**Volume per atom and effective hole mass of crystals that contain rhodium**

For 6 crystals that contain rhodium, the table gives the volume per atom and effective hole mass as calculated with PBEsol. The calculations were run in the unnamed code.

```
crystal                volume per atom (Å³)  hole mass (mₑ)
MgRh2O4 (spinel)                     11.070             2.8
CdRh2O4 (spinel)                     11.991             2.4
ZnRh2O4 (spinel)                     10.930             2.3
Zr2AuRhSn2 (R3m)                     21.347             0.6
HfRhP (half-Heusler)                 17.103             0.3
HfRhBi (half-Heusler)                21.257             0.2
```

The smallest effective hole mass belongs to HfRhBi, at 0.2 mₑ. The largest belongs to MgRh2O4, at 2.8 mₑ. On the whole, the effective hole mass tends to be smaller where the volume per atom is larger. This does not hold for MgRh2O4 and ZnRh2O4. Although MgRh2O4 has a larger volume per atom, 11.070 Å³ against 10.930 Å³, its effective hole mass of 2.8 mₑ is larger than the 2.3 mₑ of ZnRh2O4.